We calculated the volume per atom, minimum optical phonon frequency, elastic constant C44 and Young's modulus of 10 crystals that contain tin with PET-OMat-S, using UPET 0.3.1, and the results are listed below.

```
crystal              volume per atom (Å³)  min. optical phonon at Γ (cm⁻¹)  C44 (GPa)  Young's modulus (GPa)
PdSnSb2 (R3m)                       31.51                            26.36          5                     21
Co2Pt2SnSb (R3m)                    19.00                            36.50          9                     29
Sr4Sn3 (I-43d)                      36.93                            45.83          8                     33
Mg2CdSn2S5 (I4/mmm)                 21.70                            38.77         14                     65
SiSn2O4 (spinel)                    14.26                          -122.58         19                     70
Ti3Sn (Cu3Au type)                  17.99                           141.19         64                     72
Fe2SnPbO6 (R3)                      12.56                            84.32         43                    138
Si3Ge2Sn2C3 (R3m)                   17.08                            56.81         53                    149
Mn6GeSnC2 (P4/mmm)                  11.43                            97.87         49                    165
Hf2NiPtSn2 (R3m)                    20.38                            87.65         73                    178
```

Hf2NiPtSn2 comes out on top in elastic constant C44, at 73 GPa, while PdSnSb2 sits at the bottom with 5 GPa. Crystals with a higher Young's modulus tend to have a higher elastic constant C44 as well, though not in every case. Not every pair follows this. For Mn6GeSnC2 the Young's modulus is 165 GPa and the elastic constant C44 is 49 GPa. For Ti3Sn they are 72 GPa and 64 GPa. So the higher Young's modulus here comes with the lower elastic constant C44.

Negative values in this phonon table are the usual way of writing imaginary frequencies. If you see one, the structure is not stable as it stands.